Calculated electron affinity and minimum direct gap of films with (11-20) faces

The 11 films with (11-20) faces considered here were each calculated with HSE06@PBE, using GPAW 26.7.0, and their electron affinity and minimum direct gap are collected in the table. The crystal structures used in these calculations had previously been relaxed with PBEsol.

| crystal | crystal structure | film | electron affinity (eV) | minimum direct gap (eV) |
|---|---|---|---|---|
| SrCaF4(11-20) | R-3m | 4.0 Å | 1.026 | 7.91 |
| AlBN2(11-20) | P3m1 | 8.6 Å | 2.099 | 3.91 |
| ZnS(11-20) | P6_3mc | 7.6 Å | 3.134 | 3.86 |
| LiAlS2(11-20) | P3m1 | 11.3 Å | 3.271 | 3.53 |
| Mg3Te2S(11-20) | P3m1 | 8.7 Å | 3.056 | 3.24 |
| MgZnO2(11-20) | R-3m | 7.5 Å | 3.427 | 2.62 |
| Mg3HgTe3S(11-20) | P3m1 | 8.9 Å | 3.448 | 2.44 |
| InAlN2(11-20) | P3m1 | 9.9 Å | 4.004 | 2.07 |
| GaSb(11-20) | wurtzite | 8.6 Å | 3.640 | 1.81 |
| AlBBiAs(11-20) | R3m | 7.9 Å | 3.865 | 1.39 |
| CdPbS2(11-20) | R-3m | 6.0 Å | 3.903 | 1.14 |

The minimum direct gap ranges from 1.14 eV for CdPbS2(11-20) to 7.91 eV for SrCaF4(11-20). In the majority of cases, the crystals of larger electron affinity are those of smaller minimum direct gap. One departure from the trend concerns InAlN2(11-20) and AlBBiAs(11-20). With 4.004 eV against 3.865 eV, InAlN2(11-20) has the larger electron affinity, but its minimum direct gap (2.07 eV) is larger than that of AlBBiAs(11-20) (1.39 eV).